Each row of the table is one of 15 crystals that contain cadmium. The columns hold density, volume per atom and transverse speed of sound. These were obtained from calculations with PBEsol in SIESTA.

```
crystal,density (g/cm³),volume per atom (Å³),transverse speed of sound (km/s)
Hf2CdAg (P4mm),12.04,19.91,2.1
CdWN2 (P6_3/mmc),11.82,11.38,2.7
HgCdSe2 (P-4m2),6.94,28.18,1.4
Cd2SnSe3 (P-3m1),6.68,24.06,2.1
Cd3PbS4 (Pm-3m),6.53,21.40,2.3
ScCd (CsCl type),6.29,20.77,2.4
AlCdCuHgSe4 (I-4),6.07,24.61,1.6
MgCdO2 (P4/mmm),6.01,11.65,3.5
CsCdF3 (cubic perovskite),5.66,17.73,2.1
ZnCd3Te2Se2 (P3m1),5.66,29.93,1.5
MgZn2CdO4 (Amm2),5.11,13.46,2.0
MnCdSe2 (R3m),5.08,26.56,1.6
CsCdBr3 (cubic perovskite),4.99,32.29,1.7
Mg3Cd5Si4 (P-43m),4.86,21.26,2.6
InCdPS (R3m),4.79,25.16,2.3
```

As a rule, the transverse speed of sound is lower in crystals whose volume per atom is larger. Cd3PbS4 and MgZn2CdO4 are an example of an exception. Although the volume per atom of Cd3PbS4 is larger, at 21.40 Å³ against 13.46 Å³, its transverse speed of sound is higher, at 2.3 km/s against 2.0 km/s. For MgCdO2, the transverse speed of sound is 3.5 km/s. No other crystal in the table reaches this value. At the other end, HgCdSe2 has the lowest transverse speed of sound, 1.4 km/s. Consider the 5 crystals that contain selenium. Their transverse speed of sound averages 1.6 km/s. The remaining crystals average 2.4 km/s.